## Outward shift of the neighbours, maximum shift of a host atom and defect formation energy of point defects in crystals that contain strontium

The table lists outward shift of the neighbours, maximum shift of a host atom and defect formation energy for 8 point defects in crystals that contain strontium. All values were calculated with SevenNet-l3i5+D3(BJ) in SevenNet.

| crystal | crystal structure | defect | mean outward shift of neighbours (Å) | max. shift of a host atom (Å) | defect formation energy (eV) |
|---|---|---|---|---|---|
| Ba3Sr2Ta2Nb2O15 | P3m1 | O vacancy (site 1 of 5), cell of 23 atoms | 0.2 | 0.30 | 5.462 |
| BaSrPI | R3m | Sr-on-Ba antisite, cell of 28 atoms | 0.0 | 0.13 | 0.093 |
| BaSrTi2O6 | Imm2 | Ti vacancy, cell of 29 atoms | 0.1 | 0.22 | 14.291 |
| SrCaAu4O8 | I-4 | O vacancy (site 1 of 2), cell of 27 atoms | -0.1 | 0.17 | 1.835 |
| SrTiO3 | cubic perovskite | O vacancy, cell of 39 atoms | 0.1 | 0.12 | 5.222 |
| SrF2 | fluorite | F vacancy, cell of 23 atoms | 0.1 | 0.06 | 6.605 |
| SrAlGeH | P3m1 | Al vacancy, cell of 35 atoms | 1.0 | 1.02 | 1.038 |
| BaSrF4 | R-3m | Sr vacancy, cell of 23 atoms | 0.3 | 0.34 | 13.397 |

The maximum shift of a host atom and the outward shift of the neighbours mostly rise together. Where the maximum shift of a host atom is larger, the outward shift of the neighbours is usually larger too. The tendency does not hold for every pair. For the O vacancy in SrCaAu4O8, the maximum shift of a host atom is larger than for the F vacancy in SrF2 (0.17 Å and 0.06 Å), but the outward shift of the neighbours is smaller (-0.1 Å and 0.1 Å). The maximum shift of a host atom is largest for the Al vacancy in SrAlGeH (1.02 Å) and smallest for the F vacancy in SrF2 (0.06 Å). Each defect is neutral. Its energy is computed for exchange of atoms with the pure elements.